This table gives the minimum direct gaps of 7 crystals of space group R3m. The values come from PBE0 calculations run in VASP. The structures used here come from an earlier relaxation with LDA. The column with the mean atomic mass comes from the formula alone.

```
crystal      minimum direct gap (eV)  mean atomic mass (u)
GeSnTe2                          1.0                111.63
GePbTe2                          1.4                133.76
HgZnTe2                          1.5                130.29
ZnCdTe2                          2.4                108.25
MgZnTe2                          3.0                 86.22
Al2CS                            3.4                 24.51
Cs2In2Br3F3                      4.4                 79.22
```

The minimum direct gap ranges from 1.0 eV for GeSnTe2 to 4.4 eV for Cs2In2Br3F3. The minimum direct gap mostly falls as the mean atomic mass rises. Crystals with a higher mean atomic mass usually show a smaller minimum direct gap. GePbTe2 and GeSnTe2 go against this tendency. GePbTe2 has the higher mean atomic mass of the two (133.76 u against 111.63 u). Yet its minimum direct gap is larger (1.4 eV against 1.0 eV).